Below are work function and mean nearest-neighbour distance of 8 films with (110) faces, calculated with PBEsol using VASP 6.6.1.

| crystal | crystal structure | film | work function (eV) | mean nearest-neighbour distance (Å) |
|---|---|---|---|---|
| Ti2Cu5Au3(110) | – | 10 Å, Ti at the surface | 4.03 | 2.61 |
| ZnO(110) | – | 9 Å, Zn at the surface | 5.18 | 2.05 |
| InBi(110) | zinc blende | 11.9 Å | 4.12 | 2.90 |
| Ga2NiPt(110) | P4/mmm | 4.2 Å | 4.97 | 2.52 |
| TiAlCoNi(110) | P4mm | 6.2 Å | 4.47 | 2.43 |
| CoNiPt2Si4(110) | – | 9 Å, Co at the surface | 5.02 | 2.32 |
| ScAuSn(110) | half-Heusler | 9.1 Å | 4.11 | 2.73 |
| TaTe4(110) | P4/mcc | 13.8 Å | 4.03 | 2.83 |

- Averaged over the 3 crystals that contain nickel, the work function is 4.82 eV. The remaining crystals average 4.29 eV.
- As a rule, the entries with a larger mean nearest-neighbour distance are those with a smaller work function.
- InBi(110) and Ti2Cu5Au3(110) go against this: InBi(110) has the larger mean nearest-neighbour distance of the two (2.90 Å against 2.61 Å), yet its work function is larger, 4.12 eV against 4.03 eV.